**A comparison of Poisson's ratio and mean nearest-neighbour distance for crystals that contain oxygen**

The 11 crystals that contain oxygen in the table below are compared by their Poisson's ratio and mean nearest-neighbour distance, which were computed with LAMMPS at the rigid-ion Morse level.

```
crystal,structure,Poisson's ratio,mean nearest-neighbour distance (Å)
Ti2GeSnO8,P-1,0.261,1.927
Sr3ZnO4,Pm-3m,0.263,2.501
SiGe2SnO8,Imm2,0.369,1.871
Sr6SnO8,Fm-3m,0.257,2.322
Li2Sn2O5,Ccc2,0.399,1.912
BaSrZrSnO6,F-43m,0.258,2.227
SrO,zinc blende,0.447,2.469
BaZrAl2O6,P2_1/c,0.288,1.839
Sc2ZrO5,Cmc2_1,0.315,2.066
Mg2SnO4,Imma,0.306,2.035
Mg2Zn2SiGeO8,Imm2,0.283,1.793
```

Knowing the Poisson's ratio of a crystal in this table does not give a clear indication of its mean nearest-neighbour distance.